**Lattice thermal conductivity at 300 K and Poisson's ratio of crystals of space group P3m1**

The table lists lattice thermal conductivity at 300 K and Poisson's ratio for 10 crystals of space group P3m1, calculated with PBEsol in VASP.

```
crystal      lattice thermal conductivity at 300 K (W/(m K))  Poisson's ratio
GaBPN                                                 137.22            0.210
ScAl2N3                                                88.00            0.346
Al2BP3                                                 28.64            0.264
Al3SbP2                                                25.40            0.278
Al3Ga3Sb5As                                            19.22            0.268
Al3GaIn2Sb6                                             9.95            0.282
MgZnCdS3                                                8.80            0.354
LuYO3                                                   4.88            0.357
ZnCd2Te3                                                4.77            0.333
Zn2Cd2TeS3                                              1.88            0.350
```

Crystals with a higher Poisson's ratio mostly have a lower lattice thermal conductivity at 300 K. An exception: ScAl2N3 has a higher Poisson's ratio than Al3Ga3Sb5As (0.346, 0.268), while its lattice thermal conductivity at 300 K of 88.00 W/(m K) is higher than the 19.22 W/(m K) of Al3Ga3Sb5As. A further case runs against the trend. ZnCd2Te3 has a Poisson's ratio of 0.333 and a lattice thermal conductivity at 300 K of 4.77 W/(m K), while MgZnCdS3 has 0.354 and 8.80 W/(m K), so MgZnCdS3 has the higher Poisson's ratio of the two, yet its lattice thermal conductivity at 300 K is higher.

Calculations of this kind leave open whether each crystal can be made. Some of them exist only on paper.